**Exercise: comparing band gap, formation energy and volume per atom across crystals of space group R3m**

Let us work through a set of 15 crystals of space group R3m. Their band gap, formation energy and volume per atom were calculated with VASP at the r2SCAN level and are listed below.

| crystal | band gap (eV) | formation energy (eV/atom) | volume per atom (Å³) |
|---|---|---|---|
| Ca3AsPO8 | 5.35 | -2.824 | 12.056 |
| YGe3H3O6 | 2.40 | -1.505 | 14.637 |
| GaB4N5 | 2.77 | -0.924 | 6.923 |
| ZnAlPS | 2.57 | -0.875 | 19.987 |
| Cd3PbSe4 | 1.34 | -0.658 | 31.281 |
| CdSnSeS | 0.29 | -0.522 | 23.884 |
| AlInAs2 | 1.06 | -0.487 | 25.545 |
| CuSiSbS | 0.45 | -0.213 | 21.875 |
| In4AsP2N | 0.00 | -0.163 | 23.715 |
| B5SbAsP3 | 0.25 | -0.139 | 13.318 |
| B5SbAs2P2 | 0.58 | -0.081 | 13.724 |
| TaAlW5Mo | 0.00 | 0.010 | 16.005 |
| In5Sb4N | 0.00 | 0.020 | 31.176 |
| Co3NiRu | 0.00 | 0.113 | 11.528 |
| SiGe2Pb | 0.00 | 0.225 | 26.350 |

Comparing the columns, crystals with a larger band gap mostly have a lower formation energy. A departure from this is found for B5SbAs2P2 and CdSnSeS. Although the band gap of B5SbAs2P2 is larger (0.58 eV versus 0.29 eV), its formation energy is higher (-0.081 eV/atom versus -0.522 eV/atom).